### Crystals that contain lithium compared by effective hole mass and band gap

This table holds calculated values of effective hole mass and band gap for 9 crystals that contain lithium. The calculations used TASK and were run in GPAW 26.7.0. Before these calculations, all structures were relaxed with a different method, r2SCAN. The mean atomic mass column is computed from the chemical formula alone.

```json
[
  {"crystal": "LiMgSb", "structure": "P6_3mc", "hole mass (mₑ)": 0.395, "band gap (eV)": 2.28, "mean atomic mass (u)": 51.0},
  {"crystal": "Li2Te", "structure": "antifluorite", "hole mass (mₑ)": 0.576, "band gap (eV)": 4.04, "mean atomic mass (u)": 47.2},
  {"crystal": "LiGaSe2", "structure": "I-42d", "hole mass (mₑ)": 0.579, "band gap (eV)": 3.64, "mean atomic mass (u)": 58.7},
  {"crystal": "Li2Ga2Se3S", "structure": "C2", "hole mass (mₑ)": 0.618, "band gap (eV)": 3.85, "mean atomic mass (u)": 52.8},
  {"crystal": "Li2Ga2SeS3", "structure": "C2", "hole mass (mₑ)": 0.696, "band gap (eV)": 4.37, "mean atomic mass (u)": 41.1},
  {"crystal": "LiIrS2", "structure": "P-3m1", "hole mass (mₑ)": 0.733, "band gap (eV)": 1.69, "mean atomic mass (u)": 65.8},
  {"crystal": "LiBiTe2", "structure": "R-3m", "hole mass (mₑ)": 1.079, "band gap (eV)": 1.94, "mean atomic mass (u)": 117.8},
  {"crystal": "LiCl", "structure": "rock salt", "hole mass (mₑ)": 1.239, "band gap (eV)": 9.45, "mean atomic mass (u)": 21.2},
  {"crystal": "LiScAg2Cl6", "structure": "Fm-3m", "hole mass (mₑ)": 1.390, "band gap (eV)": 3.76, "mean atomic mass (u)": 48.0}
]
```

In these data, the effective hole mass does not follow the band gap in any clear way. The effective hole mass is largest for LiScAg2Cl6 at 1.390 mₑ and smallest for LiMgSb at 0.395 mₑ.